## Computed ionisation energy, electron affinity and minimum direct gap of films that contain scandium

Here we list ionisation energy, electron affinity and minimum direct gap for 11 films that contain scandium. The calculations used HSE06 and were run in VASP. The crystal structures were relaxed with r2SCAN before these calculations.

```json
[
  {"crystal": "ScOF(010)", "crystal structure": "P2_1/c", "film": "7.7 Å", "ionisation energy (eV)": 4.72, "electron affinity (eV)": 1.2, "minimum direct gap (eV)": 3.54},
  {"crystal": "ScAlN2(010)", "crystal structure": "Pna2_1", "film": "13.7 Å", "ionisation energy (eV)": 5.32, "electron affinity (eV)": 1.6, "minimum direct gap (eV)": 3.67},
  {"crystal": "ScN(110)", "crystal structure": "zinc blende", "film": "6.8 Å", "ionisation energy (eV)": 4.20, "electron affinity (eV)": 1.8, "minimum direct gap (eV)": 2.64},
  {"crystal": "Sc2O3(100)", "crystal structure": "C2/m", "film": "16.9 Å", "ionisation energy (eV)": 7.55, "electron affinity (eV)": 2.0, "minimum direct gap (eV)": 5.53},
  {"crystal": "Sc5GaN6(010)", "crystal structure": "C2/m", "film": "14.1 Å", "ionisation energy (eV)": 3.89, "electron affinity (eV)": 2.3, "minimum direct gap (eV)": 1.70},
  {"crystal": "YSc4N5(100)", "crystal structure": "I4/m", "film": "7.2 Å", "ionisation energy (eV)": 4.01, "electron affinity (eV)": 2.3, "minimum direct gap (eV)": 2.12},
  {"crystal": "ScAl3N4(11-20)", "crystal structure": "P3m1", "film": "4.8 Å", "ionisation energy (eV)": 5.38, "electron affinity (eV)": 2.4, "minimum direct gap (eV)": 3.00},
  {"crystal": "Sc2AlIn3N6(010)", "crystal structure": "C2/m", "film": "9.6 Å", "ionisation energy (eV)": 4.42, "electron affinity (eV)": 3.2, "minimum direct gap (eV)": 1.25},
  {"crystal": "ScInO3(11-20)", "crystal structure": "R3m", "film": "6.8 Å", "ionisation energy (eV)": 7.07, "electron affinity (eV)": 3.2, "minimum direct gap (eV)": 4.03},
  {"crystal": "Sc2GeTe4(100)", "crystal structure": "I-4m2", "film": "8.7 Å", "ionisation energy (eV)": 5.02, "electron affinity (eV)": 3.9, "minimum direct gap (eV)": 1.17},
  {"crystal": "ScIn2N3(100)", "crystal structure": "Cmc2_1", "film": "16.0 Å", "ionisation energy (eV)": 6.11, "electron affinity (eV)": 3.9, "minimum direct gap (eV)": 2.41}
]
```

Crystals with a higher ionisation energy mostly have a larger minimum direct gap as well. There are exceptions. One exception is Sc2GeTe4(100). It has a higher ionisation energy than ScN(110) (5.02 eV against 4.20 eV), but its minimum direct gap is smaller (1.17 eV against 2.64 eV). Of the crystals listed, 3 contain oxygen. On average their ionisation energy is 6.45 eV. The other crystals average 4.79 eV. The highest ionisation energy belongs to Sc2O3(100) (7.55 eV). The lowest ionisation energy belongs to Sc5GaN6(010) (3.89 eV).